**Maximum atomic spin moment, substitution energy and gap between filled and empty levels of bismuth-doped crystals**

The following table contains calculated maximum atomic spin moment, substitution energy and gap between filled and empty levels for 8 bismuth-doped crystals. All calculations used PBE and were run in VASP.

```
crystal    crystal structure                                                                 defect  max. spin moment of an atom (μB)  substitution energy (eV)  gap between filled and empty levels (eV)
SiGeS4                   I-4                                             Bi-doped, cell of 30 atoms                             0.132                      2.59                                     0.219
Si5GeN8                  I-4                                             Bi-doped, cell of 56 atoms                             0.136                      6.36                                     0.287
MgTe                  Cmc2_1  Bi-doped, +1.5% biaxial strain in the (10-10) plane, cell of 32 atoms                             0.294                      2.60                                     0.284
S                     P3_121                                             Bi-doped, cell of 27 atoms                             0.382                      0.44                                     0.750
SrHfO3                I4/mcm                                             Bi-doped, cell of 40 atoms                             0.407                      6.28                                     0.000
Co3Sn2S2                R-3m                                             Bi-doped, cell of 28 atoms                             0.484                      0.81                                     0.000
Ti2CdNiO6                 R3                                             Bi-doped, cell of 40 atoms                             1.466                      0.65                                     0.000
CoCl2                  I-42d                                             Bi-doped, cell of 30 atoms                             2.326                      0.39                                     0.000
```

In most cases, a crystal whose maximum atomic spin moment is larger has a gap between filled and empty levels that is smaller. Bi-doped S and Bi-doped SiGeS4 depart from this trend: Bi-doped S has the larger maximum atomic spin moment (0.382 μB against 0.132 μB), yet its gap between filled and empty levels is larger (0.750 eV against 0.219 eV). In all cases the defects carry no charge, and the energies assume that atoms are exchanged with the pure elements.